**Table of minimum direct gaps for crystals that contain magnesium**

For 7 crystals that contain magnesium, minimum direct gaps were calculated with r2SCAN in GPAW and are tabulated below. Unlike the other columns, the mean atomic mass follows from the formula alone.

```
crystal     structure  minimum direct gap (eV)  mean atomic mass (u)
MgCd2HgTe4         Cm                     1.07                   120
MgPbS2           Pmmn                     1.84                    74
MgCd5S6            Cm                     1.86                    65
MgTe           P6_422                     2.45                    76
Mg4TiSnO8       F-43m                     3.76                    28
Mg5ZnO6          Cmmm                     4.80                    24
NaMgF3           Pnma                     8.14                    21
```

With 8.14 eV, NaMgF3 tops the table in minimum direct gap. At the bottom is MgCd2HgTe4, with 1.07 eV. Where the mean atomic mass is higher, the minimum direct gap is usually smaller. This does not hold for MgTe and MgPbS2. Although MgTe has the higher mean atomic mass (76 u against 74 u), its minimum direct gap of 2.45 eV is larger than the 1.84 eV of MgPbS2.